We computed band gap and electron affinity with LDA in CP2K for 12 films with (110) faces, and the table gives the results. The crystal structures had been relaxed beforehand, using PBE.

```
crystal        crystal structure                    film  band gap (eV)  electron affinity (eV)
LaOF(110)           half-Heusler                   4.1 Å            4.2                    1.52
Cs2HgO2(110)              I4/mmm                   6.4 Å            2.0                    1.70
K2MgMnF6(110)               C2/m                   6.2 Å            2.1                    2.10
YN(110)                rock salt                   6.9 Å            1.0                    2.26
SiGe(110)            zinc blende        15.9 Å, H-capped            0.9                    3.37
GaCuSe2(110)               I-42d                   4.0 Å            1.7                    3.98
In2AsP(110)                    –  8 Å, As at the surface            1.0                    4.07
Pb2SeS(110)                 P4mm                   9.2 Å            0.8                    4.09
InSb(110)            zinc blende                  11.7 Å            0.4                    4.26
ZrGeTe4(110)              Cmc2_1                  11.5 Å            0.4                    4.51
InN(110)             zinc blende                   5.3 Å            0.5                    4.97
SnSiO4(110)             I4_1/amd                   4.6 Å            1.5                    6.75
```

If we split the table, the 3 crystals that contain oxygen average 2.6 eV in band gap, the remaining ones 1.0 eV. If you compare crystals two at a time, the one with the larger band gap mostly has the smaller electron affinity.

The tendency does not hold for SnSiO4(110) and Pb2SeS(110). The band gap is 1.5 eV for SnSiO4(110) and 0.8 eV for Pb2SeS(110), while the electron affinity is 6.75 eV and 4.09 eV respectively, so the electron affinity of SnSiO4(110) is larger. Likewise, when we compare GaCuSe2(110) with YN(110), we see a larger band gap for GaCuSe2(110) (1.7 eV vs. 1.0 eV) together with a larger electron affinity (3.98 eV vs. 2.26 eV).